# Calculated shear modulus and mean nearest-neighbour distance for crystals of space group Cm

I calculated the shear modulus and mean nearest-neighbour distance of 10 crystals of space group Cm with PET-OMat-S, using UPET 0.3.1, and the table lists the results.

\begin{tabular}{lrr}
\hline
crystal & shear modulus (GPa) & mean nearest-neighbour distance (Å) \\
\hline
Al3GaB2AsP5 & 58.5 & 2.16 \\
W3Mo2N5 & 133.0 & 2.17 \\
Al2Ga3Sb3N2 & 28.9 & 2.19 \\
Si3Ge4Sn2C & 37.6 & 2.29 \\
Si4Ge5Sn & 44.3 & 2.44 \\
Cd12Te2Se9S & 15.0 & 2.68 \\
Ge6Te5Se & 18.9 & 2.79 \\
TaNbSb2 & 61.3 & 2.80 \\
MgZnPb2Te4 & 12.5 & 2.83 \\
Cs4Sb3As3 & 5.1 & 3.07 \\
\hline
\end{tabular}

The highest shear modulus in the table belongs to W3Mo2N5 (133.0 GPa), the lowest to Cs4Sb3As3 (5.1 GPa). Where one crystal has a higher shear modulus than another, its mean nearest-neighbour distance is usually smaller. The tendency does not hold for TaNbSb2 and Al2Ga3Sb3N2: with 61.3 GPa the shear modulus of TaNbSb2 is higher than the 28.9 GPa of Al2Ga3Sb3N2, while the mean nearest-neighbour distance of TaNbSb2, 2.80 Å, is larger than that of Al2Ga3Sb3N2, 2.19 Å. A mean shear modulus of 15.5 GPa for the 3 crystals that contain tellurium stands against a mean of 52.7 GPa for all others.